## Crystals of space group R32 compared by density, maximum atomic spin moment and volume per atom

Below are 10 crystals of space group R32. Their density, maximum atomic spin moment and volume per atom were calculated using PBE as implemented in GPAW. The mean atomic mass follows from the formula alone and needs no calculation.

| crystal | mean atomic mass (u) | density (g/cm³) | max. spin moment of an atom (μB) | volume per atom (Å³) |
|---|---|---|---|---|
| Nb3V3Ga2 | 71.4 | 7.587 | 0.2 | 15.6 |
| Mn4S3O3 | 36.4 | 4.574 | 3.9 | 13.2 |
| TiCo5 | 57.1 | 8.275 | 1.3 | 11.5 |
| CaHfRu2O6 | 51.7 | 7.639 | 0.7 | 11.2 |
| LaCr2BO6 | 35.0 | 5.394 | 2.6 | 10.8 |
| LaCo2BO6 | 36.4 | 5.713 | 2.0 | 10.6 |
| TiCrO3 | 29.6 | 4.833 | 2.4 | 10.2 |
| VCrO3 | 30.2 | 4.941 | 2.8 | 10.1 |
| CrFeO3 | 31.2 | 5.187 | 3.7 | 10.0 |
| FeNiO3 | 32.5 | 5.772 | 2.1 | 9.4 |

In most cases a crystal with a larger volume per atom also has a higher mean atomic mass. Compare TiCrO3 and FeNiO3: 10.2 Å³ against 9.4 Å³ for the volume per atom, but 29.6 u against 32.5 u for the mean atomic mass, so the mean atomic mass of TiCrO3 is lower despite its larger volume per atom. Of the crystals listed, 4 contain chromium. Their mean volume per atom is 10.3 Å³, compared with 11.9 Å³ for the rest. The largest volume per atom belongs to Nb3V3Ga2 (15.6 Å³), the smallest volume per atom to FeNiO3 (9.4 Å³).